Crystals that contain carbon: computed mean nearest-neighbour distance, formation energy and density

The table below covers 10 crystals that contain carbon. Its columns give the mean nearest-neighbour distance, formation energy and density. None of these values was measured. They come from r2SCAN calculations in VASP. The mean atomic mass is listed for comparison. It is worked out from the formula alone. Calculations like these do not tell us whether all of these crystals can be made. Some exist only on paper.

```
crystal             mean nearest-neighbour distance (Å)  mean atomic mass (u)  formation energy (eV/atom)  density (g/cm³)
Hf4CN (Cmmm)                                     2.2437                 123.3                      -1.100             13.0
Hf2Ta3C5 (R-3m)                                  2.2526                  96.0                      -0.948             13.7
Ta3Nb3C2S4 (P-3m1)                               2.3896                  81.2                      -0.637              9.4
Hf3W2C5 (I-4m2)                                  2.0830                  96.3                      -0.166             11.1
Ti2CrSiC4 (P3m1)                                 1.9446                  28.0                      -0.128              3.9
Si5SnC6 (Cm)                                     1.8981                  27.6                      -0.098              4.1
Si4SnC5 (Cm)                                     1.9039                  29.1                      -0.087              4.3
Na4P3C4N (Fmm2)                                  1.8267                  20.6                       0.315              1.6
Sn7C (P-43m)                                     2.5072                 105.4                       0.408              5.9
Ag4B3C (P-6m2)                                   2.0305                  59.5                       0.524              7.5
```

The highest density belongs to Hf2Ta3C5 (13.7 g/cm³). The lowest density belongs to Na4P3C4N (1.6 g/cm³). In most cases a higher mean atomic mass goes with a higher density.

The tendency does not always hold. For Sn7C the mean atomic mass is 105.4 u, for Hf2Ta3C5 it is 96.0 u. The density of Sn7C is 5.9 g/cm³, which is lower than the 13.7 g/cm³ of Hf2Ta3C5. The atoms of Sn7C are heavier, but Sn7C is the less dense of the two. They take up more room: 29.729 Å³ per atom, against 11.602 Å³ for Hf2Ta3C5. Density is mean atomic mass over volume per atom, so the extra room outweighs the extra mass. The mean density is 12.6 g/cm³ for the 3 crystals that contain hafnium. It is 5.2 g/cm³ for all the others.